### Results for point defects in crystals that contain selenium: defect formation energy and maximum shift of a host atom

This section reports calculated defect formation energy and maximum shift of a host atom for 10 point defects in crystals that contain selenium. All values were obtained with SevenNet-l3i5+D3(BJ) as implemented in SevenNet 0.13.0.

| crystal | crystal structure | defect | defect formation energy (eV) | max. shift of a host atom (Å) |
|---|---|---|---|---|
| Zr2Hf2Se7S | Pm | S-on-Hf antisite (next to 6 Se), cell of 24 atoms | 5.2 | 0.114 |
| W3MoSe5S3 | P3m1 | S vacancy (site 2 of 3), cell of 35 atoms | 3.4 | 0.088 |
| ZnAl2Se4 | I-4 | Zn vacancy, cell of 34 atoms | 2.6 | 0.227 |
| Ga4TeSe2S | P3m1 | Se vacancy (site 1 of 2), cell of 31 atoms | 2.5 | 0.153 |
| Hf4TiSe10 | P-3m1 | Se vacancy (site 4 of 5), cell of 59 atoms | 2.4 | 0.274 |
| Ga2In2Se3S | P3m1 | S vacancy, cell of 31 atoms | 2.4 | 0.327 |
| Cd2TeSe | P-4m2 | Te interstitial, cell of 33 atoms | 1.2 | 1.503 |
| Se | P3_121 | Li interstitial, −1% biaxial strain in the (0001) plane, cell of 28 atoms | -1.4 | 0.259 |
| Hf3TiSe8 | P2/m | Hf interstitial, cell of 25 atoms | -2.0 | 0.180 |
| ZrSeS | P3m1 | F interstitial, cell of 28 atoms | -2.1 | 0.800 |

In general, the maximum shift of a host atom is smaller where the defect formation energy is higher, with some exceptions. Not every pair follows the trend, however. The S vacancy in Ga2In2Se3S has a higher defect formation energy than the Hf interstitial in Hf3TiSe8, with 2.4 eV compared with -2.0 eV, but its maximum shift of a host atom of 0.327 Å is larger than the 0.180 Å of the Hf interstitial in Hf3TiSe8. Of the crystals in the table, the Te interstitial in Cd2TeSe has the largest maximum shift of a host atom at 1.503 Å, and the S vacancy in W3MoSe5S3 the smallest at 0.088 Å.

The defects considered are neutral. Their energies are given relative to the pure elements, with which atoms are exchanged.